## Formation energy and volume per atom of crystals of space group P6_3/mmc that contain boron

The table below lists the formation energy and volume per atom of 8 crystals of space group P6_3/mmc that contain boron, all calculated with PBE in CP2K 2026.2.

| crystal | formation energy (eV/atom) | volume per atom (Å³) |
|---|---|---|
| Ca3BPO3 | -2.36 | 16.9 |
| Sr3BPO3 | -2.32 | 19.7 |
| ReB2 | -0.45 | 9.1 |
| MoB2 | -0.44 | 9.2 |
| OsB2 | -0.20 | 9.1 |
| InSiB | 0.32 | 17.9 |
| InGeB | 0.43 | 19.7 |
| InBC | 0.44 | 12.7 |

The highest formation energy we found belongs to InBC, at 0.44 eV/atom. The lowest belongs to Ca3BPO3, at -2.36 eV/atom. In this table we could not see any clear relation between the formation energy and the volume per atom. On average, the formation energy is 0.40 eV/atom for the 3 crystals that contain indium and -1.15 eV/atom for the rest.